Listed here are 10 films with (100) faces together with their work function and density of states near the Fermi level. The values come from LDA calculations run in PySCF. Before these calculations, all structures were relaxed with PBE.

| crystal | crystal structure | film | work function (eV) | DOS within 0.2 eV of the Fermi level (states/eV per atom) |
|---|---|---|---|---|
| WSi2(100) | I4/mmm | 4.8 Å | 5.30 | 0.819 |
| NbW2Si6(100) | C2/m | 11.9 Å | 5.04 | 0.332 |
| PdPtSi2(100) | Pmn2_1 | 5.3 Å | 4.89 | 0.430 |
| W2Mo3(100) | C2/m | 19.4 Å | 4.56 | 0.665 |
| SnSb(100) | P4/mmm | 12.4 Å | 4.47 | 0.657 |
| Sn(100) | I4_1/amd | 11.9 Å | 4.43 | 0.498 |
| AlSb(100) | I-4m2 | 13.7 Å | 4.38 | 0.395 |
| Al5Bi2Sb3(100) | – | 14 Å, Bi at the surface | 4.36 | 0.441 |
| Al3Ag(100) | – | 10 Å, Al at the surface | 4.28 | 0.339 |
| LaGeSn(100) | I-4m2 | 4.3 Å | 3.76 | 0.673 |

The density of states near the Fermi level ranges from 0.332 states/eV per atom for NbW2Si6(100) to 0.819 states/eV per atom for WSi2(100). Across these entries, the density of states near the Fermi level and the work function vary without an evident pattern between them. The 3 crystals that contain aluminium have a mean density of states near the Fermi level of 0.392 states/eV per atom, while the others have a mean of 0.582 states/eV per atom.